Maximum gap near the Fermi level, distance to the site's neighbours and substitution energy for a set of barium-doped crystals: calculated values

Calculations with PBEsol in Quantum ESPRESSO 7.5 were carried out for 9 barium-doped crystals. The table gives the resulting maximum gap near the Fermi level, distance to the site's neighbours and substitution energy.

| crystal | crystal structure | defect | max. gap near the Fermi level (eV) | mean distance to neighbours (Å) | substitution energy (eV) |
|---|---|---|---|---|---|
| CsRb3H4 | Pm-3m | Ba-doped, cell of 32 atoms | 2.2 | 2.7184 | -0.15 |
| CaHF | half-Heusler | Ba-doped, cell of 24 atoms | 4.0 | 2.5447 | 0.89 |
| CsRbNiF6 | F-43m | Ba-doped, cell of 36 atoms | 1.5 | 2.8801 | -3.83 |
| YNbNi2Sn2 | R3m | Ba-doped, cell of 24 atoms | 0.2 | 3.0964 | 2.63 |
| Sr2PH | P3m1 | Ba-doped, cell of 36 atoms | 1.5 | 3.0668 | -0.07 |
| K4ZnAsP | R3m | Ba-doped, cell of 28 atoms | 0.9 | 3.6797 | -0.33 |
| SrCrO4 | P2_1/c | Ba-doped, cell of 24 atoms | 2.8 | 2.7560 | -0.01 |
| SrTiO3 | cubic perovskite | Ba-doped, cell of 40 atoms | 1.8 | 2.7970 | 0.33 |
| YScInN3 | Imm2 | Ba-doped, cell of 30 atoms | 1.2 | 2.5556 | 5.76 |

A larger maximum gap near the Fermi level mostly goes together with a smaller distance to the site's neighbours in this table. One departure from the trend concerns Ba-doped SrTiO3 and Ba-doped YScInN3. With a maximum gap near the Fermi level of 1.8 eV, Ba-doped SrTiO3 lies above Ba-doped YScInN3 at 1.2 eV, but its distance to the site's neighbours, 2.7970 Å, is larger than that of Ba-doped YScInN3, 2.5556 Å. All defects are treated as neutral, and their energies refer to atoms exchanged with the pure elements.